### Computed maximum gap near the Fermi level and distance to the site's neighbours of selenium-doped crystals

The table below holds calculated values of maximum gap near the Fermi level and distance to the site's neighbours for 8 selenium-doped crystals. All of them come from PBEsol runs in the unnamed plane-wave code.

<table>
<tr><th>crystal</th><th>crystal structure</th><th>defect</th><th>max. gap near the Fermi level (eV)</th><th>mean distance to neighbours (Å)</th></tr>
<tr><td>As2Te3</td><td>–</td><td>Se-doped, sheet, cell of 30 atoms</td><td>0.38</td><td>2.86</td></tr>
<tr><td>ZnI2</td><td>–</td><td>Se-doped, sheet, cell of 36 atoms</td><td>2.04</td><td>2.39</td></tr>
<tr><td>GaAlN2</td><td>P3m1</td><td>Se-doped, cell of 48 atoms</td><td>1.98</td><td>2.31</td></tr>
<tr><td>AlIn4As2P3</td><td>R3m</td><td>Se-doped, cell of 30 atoms</td><td>0.24</td><td>2.72</td></tr>
<tr><td>Zn3P2</td><td>P4_2/nmc</td><td>Se-doped, cell of 40 atoms</td><td>0.29</td><td>2.46</td></tr>
<tr><td>TiO2</td><td>P4_2/mnm</td><td>Se-doped, cell of 48 atoms</td><td>1.37</td><td>2.42</td></tr>
<tr><td>GaP</td><td>zinc blende</td><td>Se-doped, cell of 32 atoms</td><td>0.48</td><td>2.58</td></tr>
<tr><td>ZnS</td><td>P6_3mc</td><td>Se-doped, cell of 36 atoms</td><td>1.23</td><td>2.62</td></tr>
</table>

Of all entries, Se-doped ZnI2 reaches the largest maximum gap near the Fermi level (2.04 eV), while Se-doped AlIn4As2P3 stays at the smallest (0.24 eV). In most pairs of crystals, the one with the larger distance to the site's neighbours has the smaller maximum gap near the Fermi level. Se-doped ZnS breaks the pattern relative to Se-doped Zn3P2. Its distance to the site's neighbours is larger (2.62 Å against 2.46 Å), and still its maximum gap near the Fermi level is larger (1.23 eV against 0.29 eV). Averaged over the 3 crystals that contain phosphorus, the maximum gap near the Fermi level is 0.34 eV. The remaining crystals average 1.40 eV.